Mean nearest-neighbour distance, band gap and density across a set of crystals that contain bismuth

We have now calculated the mean nearest-neighbour distance, band gap and density for 6 crystals that contain bismuth, using PBEsol in SIESTA, and the results are collected in the table. We did not calculate the mean atomic mass. It is simply worked out from the formula.

| crystal | mean nearest-neighbour distance (Å) | band gap (eV) | mean atomic mass (u) | density (g/cm³) |
|---|---|---|---|---|
| BiSb (CsCl type) | 3.3530 | 0.0 | 165 | 9.46 |
| SrInBi (P6_3/mmc) | 3.3369 | 0.0 | 137 | 7.06 |
| Ba4Bi2PN (Amm2) | 2.9871 | 0.0 | 127 | 6.10 |
| Zr4Co4Bi3Sb (P-43m) | 2.6358 | 1.0 | 112 | 9.80 |
| Al2Ga2BiAs3 (Fmm2) | 2.5035 | 0.3 | 78 | 5.17 |
| BiVO4 (I4_1/amd) | 1.8360 | 2.7 | 54 | 6.15 |

As a rough rule here, the larger the band gap, the smaller the mean nearest-neighbour distance. The trend does not hold for Zr4Co4Bi3Sb compared with Al2Ga2BiAs3. With 1.0 eV against 0.3 eV, Zr4Co4Bi3Sb has the larger band gap, but its mean nearest-neighbour distance of 2.6358 Å is larger than that of Al2Ga2BiAs3, which is 2.5035 Å.